### Crystals of space group Pm that contain phosphorus: band gaps

Collected here are 11 crystals of space group Pm that contain phosphorus together with their band gaps, as calculated in Quantum ESPRESSO 7.5 with PBEsol. Before these calculations, the structures were relaxed with PBE, which is not the method used for the values themselves. Unlike the other columns, the mean atomic mass is not calculated but taken from the chemical formula.

\begin{tabular}{lrr}
\hline
crystal & mean atomic mass (u) & band gap (eV) \\
\hline
Ga6Sb3As2P & 80 & 0.0 \\
Ga2In3SbAsP3 & 77 & 0.0 \\
Ga4In6Sb3AsP6 & 80 & 0.0 \\
In8As7P & 92 & 0.0 \\
Al6Sb3As2P & 59 & 0.6 \\
AlGa2InP4 & 51 & 1.0 \\
Al2GaInP4 & 45 & 1.3 \\
Al8As7P & 48 & 1.3 \\
Al2Ga3InP6 & 47 & 1.4 \\
K2PH4N & 16 & 2.0 \\
Li6AsPO8 & 17 & 4.5 \\
\hline
\end{tabular}

On the whole, the band gap is smaller where the mean atomic mass is higher, although the rule is not strict. Not every pair fits, however. Compared with Al2GaInP4, Al2Ga3InP6 has the higher mean atomic mass, 47 u against 45 u, and still its band gap of 1.4 eV is larger than the 1.3 eV of Al2GaInP4. A mean band gap of 0.1 eV belongs to the 4 crystals that contain antimony, and one of 1.6 eV to all the others.